Listed below are 11 point defects in crystals that contain iridium with their density of states near the Fermi level and defect formation energy, as obtained from r2SCAN calculations in the unnamed plane-wave code.

```json
[
  {"crystal": "Nb2PtIrMo4", "crystal structure": "Pm", "defect": "Mo-on-Nb antisite (site 2 of 2), cell of 32 atoms", "DOS within 0.4 eV of the Fermi level (states/eV per atom)": 1.0, "defect formation energy (eV)": 0.55},
  {"crystal": "TaCo4Ir", "crystal structure": "F-43m", "defect": "Co vacancy, cell of 23 atoms", "DOS within 0.4 eV of the Fermi level (states/eV per atom)": 0.9, "defect formation energy (eV)": 1.28},
  {"crystal": "Ir", "crystal structure": "fcc", "defect": "Ir interstitial, cell of 28 atoms", "DOS within 0.4 eV of the Fermi level (states/eV per atom)": 0.9, "defect formation energy (eV)": 11.38},
  {"crystal": "Ti5Ir6Mo", "crystal structure": "Pm", "defect": "H interstitial, cell of 25 atoms", "DOS within 0.4 eV of the Fermi level (states/eV per atom)": 0.6, "defect formation energy (eV)": 0.02},
  {"crystal": "HfTiIr2Si4", "crystal structure": "Pm", "defect": "Si vacancy (site 4 of 4), cell of 31 atoms", "DOS within 0.4 eV of the Fermi level (states/eV per atom)": 0.5, "defect formation energy (eV)": 0.02},
  {"crystal": "IrO2", "crystal structure": "P4_2/mnm", "defect": "O vacancy, cell of 23 atoms", "DOS within 0.4 eV of the Fermi level (states/eV per atom)": 0.5, "defect formation energy (eV)": 3.73},
  {"crystal": "Sr3Ir2O7", "crystal structure": "Ccce", "defect": "H interstitial, cell of 49 atoms", "DOS within 0.4 eV of the Fermi level (states/eV per atom)": 0.4, "defect formation energy (eV)": 0.19},
  {"crystal": "Sc4Ir7Si6", "crystal structure": "Im-3m", "defect": "N interstitial, cell of 35 atoms", "DOS within 0.4 eV of the Fermi level (states/eV per atom)": 0.4, "defect formation energy (eV)": 0.83},
  {"crystal": "IrWO5", "crystal structure": "Amm2", "defect": "O vacancy (next to 2 Ir and 1 W), cell of 27 atoms", "DOS within 0.4 eV of the Fermi level (states/eV per atom)": 0.3, "defect formation energy (eV)": 2.61},
  {"crystal": "Pt3IrSi4", "crystal structure": "Pm", "defect": "Si vacancy (site 4 of 4), cell of 31 atoms", "DOS within 0.4 eV of the Fermi level (states/eV per atom)": 0.2, "defect formation energy (eV)": 1.69},
  {"crystal": "Al2CuIr", "crystal structure": "Cmme", "defect": "Al vacancy (12-fold site), cell of 31 atoms", "DOS within 0.4 eV of the Fermi level (states/eV per atom)": 0.2, "defect formation energy (eV)": 2.31}
]
```

In this set, the defect formation energy shows no clear dependence on the density of states near the Fermi level. The defects are neutral. Their energies refer to atoms exchanged with the pure elements.